**Hafnium-doped crystals: substitution energy, change in volume per atom and density of states near the Fermi level**

For 10 hafnium-doped crystals, we compute the substitution energy, change in volume per atom and density of states near the Fermi level with r2SCAN, using VASP, and collect the results in the table below.

```
crystal    crystal structure                      defect  substitution energy (eV)  change in volume (%)  DOS within 0.4 eV of the Fermi level (states/eV per atom)
TiC                rock salt  Hf-doped, cell of 32 atoms                     0.137                   1.5                                                        0.1
TiBe12                I4/mmm  Hf-doped, cell of 52 atoms                    -0.068                   1.1                                                        0.2
Sr2TiTaO6             P4/mmm  Hf-doped, cell of 40 atoms                    -0.579                   1.7                                                        0.2
TiTaC2                P4/mmm  Hf-doped, cell of 32 atoms                     0.008                   1.2                                                        0.3
LiGa3             Cu3Au type  Hf-doped, cell of 32 atoms                    -0.726                   0.2                                                        0.3
TaNbC                   P3m1  Hf-doped, cell of 27 atoms                    -0.249                   0.7                                                        0.3
YSi2                  P6/mmm  Hf-doped, cell of 36 atoms                     1.524                  -1.5                                                        0.5
Li                       bcc  Hf-doped, cell of 54 atoms                     2.421                  -1.4                                                        0.5
ZrMo2            cubic Laves  Hf-doped, cell of 24 atoms                    -0.100                  -0.3                                                        0.6
Ta2W                  P4/mmm  Hf-doped, cell of 24 atoms                     0.404                   0.8                                                        0.9
```

As a rule, the table shows a lower density of states near the Fermi level for crystals whose change in volume per atom is larger. Compared with Hf-doped YSi2, Hf-doped Ta2W goes against the trend. It has a larger change in volume per atom, 0.8 % instead of -1.5 %, and still its density of states near the Fermi level of 0.9 states/eV per atom is higher than the 0.5 states/eV per atom of Hf-doped YSi2. All defects here are neutral. Their energies refer to atoms exchanged with the pure elements.